Data brief: maximum atomic spin moment, formation energy and lattice parameter a of crystals of space group P4bm

For 9 crystals of space group P4bm, the maximum atomic spin moment, formation energy and lattice parameter a were calculated with PBE+U using VASP. The results are tabulated below.

| crystal | max. spin moment of an atom (μB) | formation energy (eV/atom) | a (Å) |
|---|---|---|---|
| Rb2V3O8 | 1.02 | -2.46 | 9.055 |
| K2V3O8 | 1.02 | -2.45 | 9.025 |
| Na2V3O8 | 1.02 | -2.36 | 8.969 |
| Cr3Hg2O8 | 1.29 | -1.34 | 8.741 |
| Ba2MnGe2O8 | 2.92 | -2.45 | 8.741 |
| Sr2VGe2O8 | 1.04 | -2.64 | 8.676 |
| Ca2VGe2O8 | 1.04 | -2.58 | 8.573 |
| Ca2MnGe2O8 | 2.86 | -2.35 | 8.498 |
| Sr2MnSi2O8 | 2.90 | -2.97 | 8.412 |

- In general, the lattice parameter a was smaller where the maximum atomic spin moment was larger.
- Against this, Ba2MnGe2O8 had a larger maximum atomic spin moment than Ca2VGe2O8 (2.92 μB and 1.04 μB), while its lattice parameter a was larger (8.741 Å and 8.573 Å).
- The mean maximum atomic spin moment was 2.89 μB for the 3 crystals that contain manganese and 1.07 μB for all other entries.